For this report I calculated the Young's modulus, Poisson's ratio and density of 8 crystals of space group P6/mmm, using PET-OMAD-S in UPET, and the results are gathered in the table below.

| crystal | Young's modulus (GPa) | Poisson's ratio | density (g/cm³) |
|---|---|---|---|
| HfB2 | 477.1 | 0.1480 | 11.4 |
| Hf3NbB8 | 473.8 | 0.1569 | 10.4 |
| HfNb3B8 | 461.3 | 0.1988 | 8.1 |
| CaPd5 | 156.5 | 0.3067 | 9.1 |
| TaSi2 | 125.3 | 0.3780 | 9.1 |
| YH2Cl | 68.8 | 0.3131 | 3.2 |
| LaHg2 | 66.3 | 0.3105 | 11.9 |
| SrSi2 | 43.3 | 0.3597 | 3.6 |

On the whole, crystals with a higher Poisson's ratio have a lower Young's modulus, although the pattern is not perfect. One exception concerns TaSi2 and LaHg2. The Poisson's ratio is higher for TaSi2 (0.3780) than for LaHg2 (0.3105), while the Young's modulus of TaSi2, at 125.3 GPa, is higher than that of LaHg2, at 66.3 GPa. For the 3 crystals that contain boron, the average Poisson's ratio comes to 0.1679, against 0.3336 for the remaining crystals.